Films that contain selenium and their minimum direct gap, ionisation energy and electron affinity

For 9 films that contain selenium, the minimum direct gap, ionisation energy and electron affinity were calculated with optB88-vdW. The program used was CP2K 2026.2. The table below shows the results. The crystal structures were relaxed beforehand with a different method, PBEsol.

| crystal | crystal structure | film | minimum direct gap (eV) | ionisation energy (eV) | electron affinity (eV) |
|---|---|---|---|---|---|
| Cd3Se2S(10-10) | P-3m1 | 6.8 Å | 0.455 | 4.42 | 4.006 |
| TlBiTeSe(11-20) | R3m | 4.4 Å | 1.300 | 4.93 | 3.708 |
| Zn5TeSe2S2(100) | Imm2 | 6.0 Å | 1.413 | 5.35 | 3.941 |
| PdSeS(010) | Pca2_1 | 5.7 Å | 1.006 | 5.42 | 4.562 |
| Ga2Se3(010) | Cc | 5.8 Å | 1.545 | 5.65 | 4.243 |
| ZnCd4Se3S2(100) | Imm2 | 4.2 Å | 2.163 | 5.93 | 3.764 |
| K4SeC4S3N4(010) | – | 13 Å, Se at the surface | 3.976 | 6.03 | 2.053 |
| TaAlSeO3(001) | – | 10 Å, Se at the surface | 1.492 | 6.22 | 4.983 |
| Zn5SeS4(11-20) | R3m | 7.7 Å | 2.413 | 6.23 | 3.817 |

The table shows a tendency for the minimum direct gap to increase with the ionisation energy. Some crystals do not fit this tendency. The tendency does not hold for TaAlSeO3(001) and ZnCd4Se3S2(100). For TaAlSeO3(001), the ionisation energy is 6.22 eV and the minimum direct gap is 1.492 eV. For ZnCd4Se3S2(100), they are 5.93 eV and 2.163 eV. So TaAlSeO3(001) has the higher ionisation energy but the smaller minimum direct gap. The minimum direct gap is largest for K4SeC4S3N4(010), at 3.976 eV, and smallest for Cd3Se2S(10-10), at 0.455 eV.